**Table of crystals that contain niobium: volume per atom and density**

Calculated volume per atom and density are given for 9 crystals that contain niobium. The calculations were done with CHGNet 0.3.0 in the chgnet package.

```
crystal,structure,volume per atom (Å³),density (g/cm³)
NaNbS2,P6_3/mmc,18.1,4.1
NbAs,WC type,17.9,7.8
NbAl,I4_1/amd,16.9,5.9
NbRh,Pmma,16.2,10.0
NbSbO4,Cmmm,13.9,5.6
Zr2Nb3C2N3,R3m,11.7,7.5
ZrTaNbN3,C2/c,11.3,10.0
HfNb4N5,Immm,11.2,9.2
Ta4NbN5,Amm2,10.9,13.4
```

- The volume per atom and the density tend to move in opposite directions. A larger volume per atom is mostly found with a lower density.
- NbAs is an exception. Its volume per atom is larger than that of NbSbO4 (17.9 Å³ against 13.9 Å³). Yet its density, 7.8 g/cm³, is higher than that of NbSbO4, 5.6 g/cm³.
- The higher density of NbAs is explained by atomic mass alone. Its atoms have a mean mass of 83.9 u, while those of NbSbO4 have 46.4 u. This outweighs the larger volume per atom of NbAs, since density is mean atomic mass over volume per atom.
- NbRh and Zr2Nb3C2N3 form a further exception. Volume per atom: 16.2 Å³ for NbRh, 11.7 Å³ for Zr2Nb3C2N3. So the larger volume per atom belongs to NbRh. Density: 10.0 g/cm³ for NbRh, 7.5 g/cm³ for Zr2Nb3C2N3. Against the tendency, the density of NbRh is higher.
- For NbRh, more volume is taken up per atom than for Zr2Nb3C2N3. Its atoms are heavier on average, with 97.9 u against 52.7 u. Because density is mean atomic mass divided by volume per atom, this higher mass makes NbRh the denser of the two.
- Averaged over the 4 crystals that contain nitrogen, the volume per atom is 11.3 Å³. Averaged over the others, it is 16.6 Å³.
- At the top of the range in volume per atom stands NaNbS2, with 18.1 Å³. At the bottom stands Ta4NbN5, with 10.9 Å³.